Effective electron mass, band gap and effective hole mass of crystals that contain nitrogen

All entries are calculated values: the effective electron mass, band gap and effective hole mass of 7 crystals that contain nitrogen, computed with RPBE using GPAW. The crystal structures used here had previously been relaxed with PBE.

```
crystal             electron mass (mₑ)  band gap (eV)  hole mass (mₑ)
Ga3In4BN8 (Pm)                     0.1           0.36            0.16
Al3Ga5N8 (Cm)                      0.2           2.66            0.54
Sc3Al3Ga2N8 (P3m1)                 0.3           2.67            0.64
Sc2GaN3 (Immm)                     0.4           0.93            0.43
NbNO (I4_1md)                      0.4           1.16            0.50
HfSiGe2N4O2 (P1)                   0.4           2.96            3.83
Si3N4 (P31c)                       0.7           4.74            1.38
```

A larger effective hole mass is, for most entries, accompanied by a larger band gap. One exception concerns HfSiGe2N4O2 and Si3N4. The effective hole mass is larger for HfSiGe2N4O2 (3.83 mₑ) than for Si3N4 (1.38 mₑ), whereas the band gap is smaller for HfSiGe2N4O2 (2.96 eV) than for Si3N4 (4.74 eV). Si3N4 and Ga3In4BN8 mark the two ends of the band gap range, at 4.74 eV and 0.36 eV respectively.